The longitudinal speed of sound and elastic constant C12 listed here for 9 crystals that contain sodium are calculated values (SevenNet-0, SevenNet). Mean atomic masses come from the chemical formulas, not from the calculations.

```
crystal,structure,mean atomic mass (u),longitudinal speed of sound (km/s),C12 (GPa)
NaAuC2N2,R-3,45.33,2.895,12
RbNa2BiI6,Fm-3m,110.18,2.961,11
NaAgSn,P6_3/mmc,83.19,3.419,45
NaSbSe2,R-3m,75.67,3.561,27
Na5Br4F,I4/mmm,45.36,3.596,21
NaAgO,P4/mmm,48.95,4.156,22
NaInF4,R-3m,35.63,4.440,65
NaScF4,R-3m,23.99,5.593,60
NaLaHf2O6,P4/mmm,61.49,6.127,75
```

Crystals with a higher elastic constant C12 tend to have a higher longitudinal speed of sound. An exception: NaAgSn has a higher elastic constant C12 than Na5Br4F (45 GPa against 21 GPa), yet its longitudinal speed of sound is lower (3.419 km/s against 3.596 km/s). Of all entries, NaLaHf2O6 reaches the highest elastic constant C12, 75 GPa, while RbNa2BiI6 has the lowest elastic constant C12, 11 GPa.